**Table of volume per atom and density for crystals that contain carbon**

The table below lists the volume per atom and density of 6 crystals that contain carbon, calculated with SevenNet-l3i5+D3(BJ) in SevenNet.

| crystal | volume per atom (Å³) | density (g/cm³) |
|---|---|---|
| Ge2CO6 (C2) | 11.341 | 4.1 |
| Si5SnC6 (P3m1) | 11.187 | 4.1 |
| CO2 (P4_12_12) | 7.781 | 3.1 |
| Al2CO (P-4m2) | 11.258 | 3.0 |
| Al4C3 (R-3m) | 11.388 | 3.0 |
| Li2CO3 (P6_3/mmc) | 9.456 | 2.2 |

Al4C3 tops the table for volume per atom with 11.388 Å³, while CO2 comes last with 7.781 Å³. The density does not appear to follow the volume per atom in any consistent way here. For any crystal, the density equals the mean atomic mass over the volume per atom. When these are given in u and Å³, a factor of 1.6605 converts the ratio to g/cm³. Ge2CO6 and Al2CO have almost the same volume per atom (11.341 Å³ and 11.258 Å³) but clearly different values of density (4.1 g/cm³ and 3.0 g/cm³).